Calculated values of surface energy and mean nearest-neighbour distance are given below for 7 films with (0001) faces. All calculations were performed with PET-OMat-S in UPET.

```
crystal	crystal structure	film	surface energy (J/m²)	mean nearest-neighbour distance (Å)
In3Cd(0001)	P6_3/mmc	8.1 Å	0.232	3.297
Rh3Si2(0001)	P-3m1	10.1 Å	1.661	2.408
LaCl3(0001)	P6_3/m	6.5 Å	0.345	2.806
Mg3Sn(0001)	P6_3/mmc	15.6 Å	0.494	3.126
Ni3Sn(0001)	P6_3/mmc	6.3 Å	1.392	2.559
Li(0001)	hcp	15.0 Å	0.453	2.989
VSi2(0001)	P6_422	6.3 Å	1.989	2.481
```

Crystals with a larger mean nearest-neighbour distance mostly have a lower surface energy. An exception is seen for Mg3Sn(0001) and LaCl3(0001): Mg3Sn(0001) has the larger mean nearest-neighbour distance of the two (3.126 Å against 2.806 Å), yet its surface energy is higher (0.494 J/m² against 0.345 J/m²). The surface energy ranges from 0.232 J/m² for In3Cd(0001) to 1.989 J/m² for VSi2(0001).